# Maximum gap near the Fermi level and distance to the site's neighbours of arsenic-doped crystals

The table lists maximum gap near the Fermi level and distance to the site's neighbours for 11 arsenic-doped crystals. All values were calculated with r2SCAN in VASP 6.6.1.

```
crystal      crystal structure                                                                defect  max. gap near the Fermi level (eV)  mean distance to neighbours (Å)
Ru4Si3Ge                    R3                                            As-doped, cell of 32 atoms                                0.25                             2.76
Si5Ge3                      Pm                                            As-doped, cell of 32 atoms                                0.72                             2.45
InP                zinc blende                                            As-doped, cell of 32 atoms                                0.72                             2.55
Cd2TeSe                    R3m                                            As-doped, cell of 28 atoms                                0.76                             2.59
BaSrCa2Sb2O               I4mm                                            As-doped, cell of 35 atoms                                0.86                             2.76
Cd3SeS2                   P3m1                                            As-doped, cell of 36 atoms                                0.87                             2.58
Cd2SeS                     R3m  As-doped, +0.5% biaxial strain in the (0001) plane, cell of 28 atoms                                1.09                             2.59
Na4HgP2                   R-3m                                            As-doped, cell of 28 atoms                                1.22                             2.48
LaCuTeO                 P4/nmm                                            As-doped, cell of 32 atoms                                1.41                             2.42
ZnTe               zinc blende                                            As-doped, cell of 32 atoms                                1.79                             2.41
SiC                     P6_3mc                                            As-doped, cell of 32 atoms                                2.43                             1.94
```

- As-doped SiC has the largest maximum gap near the Fermi level in the table, at 2.43 eV. As-doped Ru4Si3Ge has the smallest, at 0.25 eV.
- Where the maximum gap near the Fermi level is larger, the distance to the site's neighbours is usually smaller.
- The trend is not followed by As-doped Cd2SeS and As-doped Si5Ge3. The maximum gap near the Fermi level of As-doped Cd2SeS is larger (1.09 eV, against 0.72 eV for As-doped Si5Ge3), while the distance to the site's neighbours of As-doped Cd2SeS, at 2.59 Å, is larger than the 2.45 Å of As-doped Si5Ge3.